Exercise: comparing distance to the site's neighbours, change in volume per atom and density of states near the Fermi level across point defects in crystals that contain carbon

We start from a table of 17 point defects in crystals that contain carbon. For each one it gives the distance to the site's neighbours, change in volume per atom and density of states near the Fermi level, as calculated with r2SCAN in the unnamed code.

```
crystal     crystal structure                                                               defect  mean distance to neighbours (Å)  change in volume (%)  DOS within 0.4 eV of the Fermi level (states/eV per atom)
Zr5Si2C3                 R-3m                                           Al-doped, cell of 30 atoms                            2.917                 0.842                                                        0.3
Zr3Al4C6                 R-3m                                                              16.7% P                            2.622                 6.679                                                        0.2
ZrTa4C5                  R-3m                                           Cl-doped, cell of 40 atoms                            2.517                 2.213                                                        0.3
HfC                 rock salt                                                              12.5% F                            2.424                 0.683                                                        0.2
Zr2CN                    R-3m                                            O-doped, cell of 28 atoms                            2.385                 0.041                                                        0.2
Si5Ge3SnC3                 Cm                                           As-doped, cell of 24 atoms                            2.362                -0.217                                                        0.1
Ge3C                      R3m                                           In-doped, cell of 48 atoms                            2.360                 0.410                                                        0.1
Zr3CN                     R3c                                            O-doped, cell of 30 atoms                            2.320                -0.641                                                        0.5
Ti2GaC               P6_3/mmc                                                             12.5% Si                            2.314                 3.480                                                        0.4
Ta3Nb2C5                 R-3m                                           Zr-doped, cell of 40 atoms                            2.288                 0.678                                                        0.3
WC                    WC type                                            O-doped, cell of 36 atoms                            2.231                -0.017                                                        0.1
NbWCN                    Pmm2  Hf-doped, −4.5% biaxial strain in the (010) plane, cell of 32 atoms                            2.205                 0.905                                                        0.2
Nb2C                CdI2 type                        25% N, −1% biaxial strain in the (0001) plane                            2.177                -0.573                                                        0.4
TiTaCN                    R3m                                            V-doped, cell of 52 atoms                            2.167                -0.253                                                        0.3
Hf2Ti4C3N3                 Cm                                                               25% Fe                            2.151                -2.393                                                        0.3
Sc2C                CdI2 type                                           Ta-doped, cell of 27 atoms                            2.097                -1.966                                                        0.8
Si3C                     Imm2                                                              3.33% B                            1.716                -2.421                                                        0.1
```

If we order the crystals by distance to the site's neighbours, the change in volume per atom mostly increases along the list as well. Check As-doped Si5Ge3SnC3 and Hf-doped NbWCN for yourself. As-doped Si5Ge3SnC3 has the larger distance to the site's neighbours (2.362 Å, against 2.205 Å for Hf-doped NbWCN), yet its change in volume per atom (-0.217 %) is smaller than that of Hf-doped NbWCN (0.905 %).

Another exception is found when we compare HfC with 12.5% F with Ti2GaC with 12.5% Si. The distance to the site's neighbours of HfC with 12.5% F is larger, 2.424 Å against 2.314 Å, but its change in volume per atom is smaller: 0.683 % for HfC with 12.5% F and 3.480 % for Ti2GaC with 12.5% Si. The 5 crystals that contain zirconium have a mean distance to the site's neighbours of 2.552 Å. The others have a mean of 2.208 Å. An almost equal distance to the site's neighbours does not guarantee a similar change in volume per atom. O-doped Zr3CN and Ti2GaC with 12.5% Si have distances to the site's neighbours of 2.320 Å and 2.314 Å, yet changes in volume per atom of -0.641 % and 3.480 %.